A table of calculated shear modulus, minimum optical phonon frequency and elastic constant C11 for crystals of space group Pm-3m

The table lists the shear modulus, minimum optical phonon frequency and elastic constant C11 of 9 crystals of space group Pm-3m, calculated with PBEsol in Quantum ESPRESSO.

| crystal | shear modulus (GPa) | min. optical phonon at Γ (cm⁻¹) | C11 (GPa) |
|---|---|---|---|
| GaCd3N | 13.11 | -34.9 | 92.5 |
| La3ScN | 34.64 | 74.8 | 106.0 |
| YB6 | 79.39 | 106.4 | 470.5 |
| Mg3ZnS4 | 54.03 | 43.6 | 152.6 |
| Hf3CdN4 | 150.75 | 107.1 | 513.1 |
| Ti3AlGe | 43.16 | -121.8 | 274.0 |
| HfTa3CN3 | 173.84 | 106.7 | 720.5 |
| NbSi3N4 | 76.01 | -320.3 | 366.7 |
| ZrHf3N4 | 167.64 | 146.6 | 618.5 |

Across the table, the minimum optical phonon frequency and the shear modulus mostly increased together. Against this tendency, the minimum optical phonon frequency of La3ScN (74.8 cm⁻¹) exceeded that of NbSi3N4 (-320.3 cm⁻¹), while the shear modulus of La3ScN, at 34.64 GPa, was lower than that of NbSi3N4, at 76.01 GPa. Despite a similar minimum optical phonon frequency, 106.4 cm⁻¹ for YB6 and 107.1 cm⁻¹ for Hf3CdN4, their shear modulus differed markedly, at 79.39 GPa and 150.75 GPa. In the phonon table, negative frequencies denoted imaginary modes, which indicated that the structure was not stable in this form.